## Calculated density of states near the Fermi level and formation energy, crystals of space group Fmm2 that contain platinum

I computed density of states near the Fermi level and formation energy for 6 crystals of space group Fmm2 that contain platinum with PBEsol, using GPAW. The results are in the table. The mean atomic mass column comes straight from the formula.

| crystal | mean atomic mass (u) | DOS within 0.2 eV of the Fermi level (states/eV per atom) | formation energy (eV/atom) |
|---|---|---|---|
| PtIr7 | 192.58 | 1.238 | 0.1241 |
| PtRh7 | 114.43 | 1.693 | 0.0482 |
| PtRu7 | 112.82 | 0.861 | 0.0151 |
| Co7Pt | 75.95 | 0.829 | -0.0174 |
| FeCoPt2B2 | 87.76 | 0.711 | -0.0532 |
| Fe3PtB2 | 64.04 | 0.595 | -0.2389 |

The density of states near the Fermi level and the formation energy tend to rise together in this table. PtRh7 and PtIr7 go against this. PtRh7 has the higher density of states near the Fermi level (1.693 states/eV per atom against 1.238 states/eV per atom), yet its formation energy is lower: 0.0482 eV/atom against 0.1241 eV/atom.